## Calculated effective electron mass, maximum zone-centre phonon frequency without LO shift and static permittivity for crystals that contain fluorine

We calculated the effective electron mass, maximum zone-centre phonon frequency without LO shift and static permittivity of 13 crystals that contain fluorine with PBE, using Quantum ESPRESSO. The table collects the results.

```
crystal          structure  electron mass (mₑ)  max. phonon at Γ, no LO shift (cm⁻¹)  static relative permittivity
CsMgF3    cubic perovskite                0.44                                287.57                          8.35
RbZnF3    cubic perovskite                0.42                                337.90                          9.08
BaLiF3    cubic perovskite                0.61                                347.98                         17.80
RbMgF3    cubic perovskite                0.47                                362.63                          6.66
MgF2              fluorite                0.49                                381.32                         11.08
CdF2                  Pbcn                0.42                                424.09                          8.36
Cs2YAgF6             Fm-3m                0.56                                464.90                         13.82
RbKZn2F6             Fm-3m                0.43                                475.83                          9.75
Li2SnF6              P-31m                0.81                                530.27                          7.75
AlF3             ReO3 type                0.54                                622.91                          4.96
LiPF6                  R-3                0.84                                771.14                          6.47
KSrCO3F              P-6m2                0.62                               1403.22                         11.82
H4NF                P6_3mc                0.63                               3124.68                          4.17
```

Crystals with a larger effective electron mass mostly have a higher maximum zone-centre phonon frequency without LO shift too. RbKZn2F6 and BaLiF3 are one counterexample. The effective electron mass of BaLiF3 (0.61 mₑ) is larger than that of RbKZn2F6 (0.43 mₑ), but the maximum zone-centre phonon frequency without LO shift of BaLiF3 (347.98 cm⁻¹) is lower than that of RbKZn2F6 (475.83 cm⁻¹). KSrCO3F and H4NF have nearly the same effective electron mass, 0.62 mₑ and 0.63 mₑ, but clearly different maximum zone-centre phonon frequencies without LO shift: 1403.22 cm⁻¹ against 3124.68 cm⁻¹. The maximum zone-centre phonon frequency without LO shift ranges from 287.57 cm⁻¹ for CsMgF3 up to 3124.68 cm⁻¹ for H4NF.